The table below gives the layer spacing and band gap of 9 sheets that contain chlorine, calculated with PBE+D3(BJ) in GPAW.

| crystal | form | layer spacing (Å) | band gap (eV) |
|---|---|---|---|
| TaPbPCl | 3 layers | 9.5139 | 0.000 |
| ZrCl2 | 3 layers | 6.4488 | 0.827 |
| ZrVAs2Cl2 | 2 layers | 6.0614 | 0.000 |
| Fe2AsCl | 3 layers | 6.0034 | 0.000 |
| TiAsCl | 2 layers | 5.9604 | 0.474 |
| NiBrCl | turned 180°, Cl over Cl | 5.9151 | 0.448 |
| HfCdCl6 | 3 layers | 5.9072 | 3.655 |
| CuCl | 4 layers | 5.7395 | 2.247 |
| CaCl2 | parallel, Cl over Ca | 5.6966 | 5.505 |

A near match in layer spacing, 5.7395 Å for CuCl and 5.6966 Å for CaCl2, does not carry over to the band gap, which is 2.247 eV and 5.505 eV respectively. Crystals with a larger layer spacing tend, on the whole, to have a smaller band gap.

ZrCl2 and Fe2AsCl illustrate an exception: the layer spacing of ZrCl2 (6.4488 Å) is larger than that of Fe2AsCl (6.0034 Å), but the band gap of ZrCl2 (0.827 eV) is larger than that of Fe2AsCl (0.000 eV). If the table is divided according to whether the crystals contain arsenic, the 3 that do have a mean band gap of 0.158 eV and the rest 2.114 eV.